The band gaps of 8 crystals of two elements are shown below. They were computed with FLEUR at the PBEsol level. Before the calculations, all structures were relaxed with r2SCAN+D3(BJ). The column for mean atomic mass is taken from the formula of each crystal. It is not a calculated result.

```
crystal          band gap (eV)  mean atomic mass (u)
GaS (NiAs type)          0.000                 50.89
ZrS2 (R-3m)              0.747                 51.78
InS (P6_3/mmc)           0.748                 73.44
GaSe (P6_3/mmc)          0.873                 74.35
GaTe (P6_3/mmc)          0.203                 98.66
ZrTe2 (R-3m)             0.000                115.47
Bi2Se3 (R-3m)            0.272                130.97
BiI (C2/m)               0.662                167.94
```

The mean atomic mass does not follow the band gap in any clear way here.